Crystals that contain chlorine: band gaps

Here we collect calculated band gaps for 10 crystals that contain chlorine. The calculations used HSE03 and were run in VASP. All structures used here were first relaxed with PBE+D3(BJ). Keep in mind that the mean atomic mass is taken from the formula and is not an outcome of the calculations.

| crystal | structure | band gap (eV) | mean atomic mass (u) |
|---|---|---|---|
| NbBiCl8 | C2/m | 0.921 | 58.5 |
| HfTi3N4Cl4 | Cmm2 | 1.610 | 43.3 |
| YTaCl8 | P2 | 2.850 | 55.3 |
| LaTaCl8 | P2 | 2.949 | 60.3 |
| SnCl4 | P2/c | 3.320 | 52.1 |
| TiCl4 | P2/c | 3.388 | 37.9 |
| TaInCl8 | P2 | 3.528 | 57.9 |
| TaAlCl8 | P2 | 3.621 | 49.2 |
| ZrHfCl8 | P2 | 4.633 | 55.3 |
| HfCl4 | P2/c | 4.960 | 64.1 |

We see no clear trend connecting the mean atomic mass to the band gap here. Of all the crystals listed, HfCl4 has the largest band gap, at 4.960 eV. The smallest value belongs to NbBiCl8, at 0.921 eV.